## Defect formation energy and maximum shift of a host atom of hydrogen interstitials

Each row holds one of 7 hydrogen interstitials, with its defect formation energy and maximum shift of a host atom as calculated by SevenNet-0 in SevenNet.

| crystal | crystal structure | defect | defect formation energy (eV) | max. shift of a host atom (Å) |
|---|---|---|---|---|
| TiNb2MoN4 | P2/m | H interstitial, cell of 33 atoms | 1.621 | 0.3 |
| NbC | NiAs type | H interstitial, cell of 37 atoms | 1.180 | 0.1 |
| Y2O3 | P-3m1 | H interstitial, +1% biaxial strain in the (0001) plane, cell of 31 atoms | 1.143 | 1.0 |
| Si13Ge3 | Cm | H interstitial, cell of 33 atoms | 0.862 | 0.3 |
| Ga3InN4 | P3m1 | H interstitial, cell of 33 atoms | 0.775 | 0.2 |
| PtTe2 | CdI2 type | H interstitial, cell of 28 atoms | 0.618 | 0.7 |
| ZrN | I4/mmm | H interstitial, −3% biaxial strain in the (001) plane, cell of 33 atoms | 0.562 | 0.2 |

In these data, the defect formation energy does not follow the maximum shift of a host atom in any clear way. The H interstitial in TiNb2MoN4 has the highest defect formation energy in the table, at 1.621 eV, and the H interstitial in ZrN has the lowest, at 0.562 eV. Neutral defects only: the energies count atoms as exchanged with the pure elements.